## Results for crystals of three elements: volume per atom and bulk modulus

For 11 crystals of three elements, volume per atom and bulk modulus were calculated with LDA in CP2K 2026.2 and are given in the table.

```
crystal   structure  volume per atom (Å³)  bulk modulus (GPa)
Pb4Te3S       Pm-3m                30.323                  52
Sn7TeSe6       C2/m                26.325                  57
Sn3Se2S        Immm                24.823                  61
In4As3P        Amm2                26.944                  62
Hg4SeS3       P-43m                25.592                  63
Pb6SeS5       P-3m1                24.888                  64
CdSnAs2        R-3m                21.811                  77
GeSn2C         Pmm2                20.218                  79
Al2PN         P-4m2                14.324                 129
MoSiGe         I4mm                13.799                 204
Cr3GaN        Pm-3m                10.519                 285
```

In volume per atom, the table spanned 10.519 Å³ (Cr3GaN) to 30.323 Å³ (Pb4Te3S). On the whole, a larger volume per atom went with a lower bulk modulus in this table. The comparison of Hg4SeS3 with Sn3Se2S ran the other way. With 25.592 Å³ against 24.823 Å³, Hg4SeS3 had the larger volume per atom, yet its bulk modulus of 63 GPa was higher than the 61 GPa of Sn3Se2S.